## Crystals that contain silver: shear modulus, minimum optical phonon frequency and maximum zone-centre phonon frequency without LO shift

The table lists the shear modulus, minimum optical phonon frequency and maximum zone-centre phonon frequency without LO shift of 10 crystals that contain silver. All values were calculated with EAM in LAMMPS.

| crystal | structure | shear modulus (GPa) | min. optical phonon at Γ (cm⁻¹) | max. phonon at Γ, no LO shift (cm⁻¹) |
|---|---|---|---|---|
| CoCu5AgPt | Pmm2 | 38 | 91.8 | 263.1 |
| NiAg3 | P-6m2 | 35 | 53.2 | 213.6 |
| Fe2Co3Ag3 | Pmmm | 49 | 99.2 | 242.8 |
| Fe2CoAg | Pmmm | 40 | 102.6 | 248.2 |
| Cu3Ag | Cu3Au type | 49 | 128.4 | 233.2 |
| CoAg3 | Cu3Au type | 47 | 120.0 | 200.4 |
| Ag4Pt | Immm | 39 | 60.5 | 181.7 |
| CoCu2Ag | Cmmm | 31 | 64.7 | 254.5 |
| Ag7Au | Pmm2 | 31 | 46.6 | 167.0 |
| Cu7Ag2Pt3 | P-4m2 | 40 | 60.7 | 247.4 |

The minimum optical phonon frequency generally increases with the shear modulus. This holds for most, though not necessarily all, of the crystals. Ag4Pt and CoCu2Ag run against this trend. Ag4Pt has the higher shear modulus (39 GPa against 31 GPa). Yet its minimum optical phonon frequency is lower, at 60.5 cm⁻¹ against 64.7 cm⁻¹.